The values below are work function and maximum atomic spin moment of 9 films with (001) faces, computed with PBEsol as implemented in VASP 6.6.1.

```
crystal	crystal structure	film	work function (eV)	max. spin moment of an atom (μB)
Co4Ni(001)	Immm	12.2 Å	4.48	1.805
Fe(001)	bcc	4.2 Å	3.93	2.880
Ni2Pd(001)	C2/c	8.4 Å	5.19	0.779
Co2Pd(001)	Immm	4.0 Å	4.30	1.930
Ni(001)	fcc	13.9 Å	5.05	0.708
Co2PdPt(001)	–	9 Å, Pt at the surface	5.39	1.939
MnSi(001)	P2_13	8.9 Å	4.34	2.708
GdB12(001)	Fm-3m	7.5 Å	5.21	6.724
Mn4Fe9Pd2(001)	–	13 Å, Pd at the surface	4.65	2.789
```

The maximum atomic spin moment does not follow the work function in any clear way here. The largest work function in the table belongs to Co2PdPt(001) (5.39 eV), the smallest to Fe(001) (3.93 eV). In work function, Ni2Pd(001) and GdB12(001) are close, at 5.19 eV and 5.21 eV, yet in maximum atomic spin moment they are well apart, at 0.779 μB and 6.724 μB.